## Calculated values of mean nearest-neighbour distance and surface energy for films that contain aluminium

The table lists 10 films that contain aluminium together with their mean nearest-neighbour distance and surface energy, calculated with PBEsol in GPAW.

| crystal | crystal structure | film | mean nearest-neighbour distance (Å) | surface energy (J/m²) |
|---|---|---|---|---|
| AlInSbAs(11-20) | R3m | 8.6 Å | 2.5670 | 0.447 |
| Al3AsP2(100) | Imm2 | 3.9 Å | 2.3194 | 0.757 |
| AlGa(100) | C2/m | 9.5 Å | 2.8330 | 0.759 |
| Al3Cu(111) | Cu3Au type | 6.7 Å | 2.6908 | 0.901 |
| Li5Al4(10-10) | P-3m1 | 11.5 Å | 2.6857 | 1.000 |
| Al6Ga(100) | C2/m | 9.4 Å | 2.7867 | 1.028 |
| TiAl3(111) | Cu3Au type | 4.6 Å | 2.7307 | 1.432 |
| TiAl2(010) | Pmmn | 3.7 Å | 2.6739 | 1.659 |
| ZrAl3(100) | I4/mmm | 4.0 Å | 2.7371 | 1.873 |
| CrAlCo2(110) | Heusler | 4.0 Å | 2.2836 | 2.395 |

The highest surface energy in the table belongs to CrAlCo2(110), with 2.395 J/m², and the lowest to AlInSbAs(11-20), with 0.447 J/m². For the crystals in the table, the mean nearest-neighbour distance does not follow the surface energy in any evident way. For Al3AsP2(100) and AlGa(100), nearly equal values of surface energy (0.757 J/m², 0.759 J/m²) are accompanied by clearly different values of mean nearest-neighbour distance (2.3194 Å, 2.8330 Å).